## Density of states near the Fermi level and work function of sheets that contain molybdenum

The table below lists 9 sheets that contain molybdenum with their density of states near the Fermi level and work function. All values were calculated with PBE in GPAW 26.7.0.

```
crystal     DOS within 0.2 eV of the Fermi level (states/eV per atom)  work function (eV)
ZrTaMo2Se8                                                        0.7                5.49
TiMoSe2S2                                                         0.6                5.19
HfMoSe4                                                           0.5                5.66
TaWMo2Se8                                                         0.5                5.36
MoSnTe2Se2                                                        0.4                5.06
ReWMo2S8                                                          0.4                4.31
NbWMoS6                                                           0.4                5.85
VMo2S6                                                            0.3                5.58
WMo3Te8                                                           0.2                4.53
```

The work function is largest for NbWMoS6 (5.85 eV) and smallest for ReWMo2S8 (4.31 eV). The work function does not follow the density of states near the Fermi level in any clear way in this set.